Worked example on point defects in crystals that contain titanium: distance to the site's neighbours, change in volume per atom and density of states near the Fermi level

The values in the table were not taken from experiment but calculated with PBEsol in the unnamed plane-wave code: they gave the distance to the site's neighbours, change in volume per atom and density of states near the Fermi level of 16 point defects in crystals that contain titanium.

```
crystal       crystal structure                      defect  mean distance to neighbours (Å)  change in volume (%)  DOS within 0.4 eV of the Fermi level (states/eV per atom)
TiWSi2Ge2                  F222                       25% V                             2.83                 −0.81                                                      0.416
HfTiTa2Nb2C6               P3m1   W-doped, cell of 48 atoms                             2.21                 −0.81                                                      0.326
Ti5Se4                     I4/m   S-doped, cell of 27 atoms                             2.49                 −0.78                                                      0.740
Ba2TiRuO6                 Fm-3m   V-doped, cell of 40 atoms                             1.94                 −0.69                                                      0.311
Ti2GaN                 P6_3/mmc  Zn-doped, cell of 32 atoms                             2.87                  0.09                                                      0.424
Ti2O3                      R-3c  Mn-doped, cell of 40 atoms                             2.09                  0.10                                                      0.493
TiRu                  CsCl type  Mo-doped, cell of 32 atoms                             2.64                  0.12                                                      0.404
HfTi3N4                    C2/m                       25% O                             2.23                  0.69                                                      0.393
ZrTiSi2                  P2_1/m                    6.25% Al                             2.68                  0.78                                                      0.383
TiSi2                      Fddd                    6.25% Mg                             2.75                  0.86                                                      0.356
Ti2SiGe                    C2/m                    12.5% As                             2.84                  0.92                                                      0.604
TiNbSi4                    F222  Zr-doped, cell of 36 atoms                             2.88                  1.32                                                      0.270
ZrTiSiGe                     Pm                      25% Al                             2.71                  1.38                                                      0.419
Ti4AlRu5                 P4/mmm                    12.5% Hf                             2.85                  1.75                                                      0.313
Ti4MoN5                    C2/m   S-doped, cell of 30 atoms                             2.37                  3.87                                                      0.417
ZrTi3N4                    C2/m                    16.7% Pb                             2.40                  9.88                                                      0.348
```

In this table, the change in volume per atom and the density of states near the Fermi level showed no clear relation to each other. Of all entries, S-doped Ti5Se4 had the highest density of states near the Fermi level (0.740 states/eV per atom) and Zr-doped TiNbSi4 the lowest density of states near the Fermi level (0.270 states/eV per atom).